Crystals that contain ruthenium and their density, density of states near the Fermi level and mean nearest-neighbour distance

Below you will find 10 crystals that contain ruthenium. Their density, density of states near the Fermi level and mean nearest-neighbour distance were computed with PBE in GPAW 26.7.0. The mean atomic mass in the table is not a calculated result. It follows directly from the formula.

\begin{tabular}{lrrrr}
\hline
crystal & density (g/cm³) & mean atomic mass (u) & DOS within 0.2 eV of the Fermi level (states/eV per atom) & mean nearest-neighbour distance (Å) \\
\hline
SrCaRu2O6 (I-42m) & 5.9 & 42.6 & 0.456 & 2.0948 \\
RuSi2 (P6/mmm) & 6.4 & 52.4 & 0.585 & 2.5058 \\
NiCu2Ru (Pmm2) & 9.7 & 71.7 & 1.105 & 2.5424 \\
Ru2N (R-3m) & 10.7 & 72.0 & 1.093 & 2.1329 \\
Tl3RuF6 (Fm-3m) & 6.9 & 82.8 & 0.751 & 2.3259 \\
AlNiRuW (F-43m) & 11.3 & 92.6 & 0.764 & 2.6075 \\
HfRuC (P-62m) & 12.9 & 97.2 & 0.481 & 2.3711 \\
Ru5Mo (P-6m2) & 11.8 & 100.2 & 0.969 & 2.6714 \\
AgRu3 (Immm) & 11.2 & 102.8 & 1.262 & 2.5820 \\
TiTaRu4 (F-43m) & 11.4 & 105.5 & 1.282 & 2.6800 \\
\hline
\end{tabular}

If you compare pairs of crystals, the one with the larger mean nearest-neighbour distance mostly also has the higher mean atomic mass. Compare RuSi2 with Ru2N: RuSi2 has a larger mean nearest-neighbour distance (2.5058 Å versus 2.1329 Å), and still its mean atomic mass of 52.4 u is lower than the 72.0 u of Ru2N.

A further counterexample: NiCu2Ru has a larger mean nearest-neighbour distance than Tl3RuF6 (2.5424 Å and 2.3259 Å), yet the mean atomic mass of NiCu2Ru is lower, at 71.7 u against 82.8 u for Tl3RuF6. The largest mean nearest-neighbour distance in the table belongs to TiTaRu4 (2.6800 Å). The smallest mean nearest-neighbour distance belongs to SrCaRu2O6 (2.0948 Å). With PBE, expect volumes a little above the measured ones and densities a little below.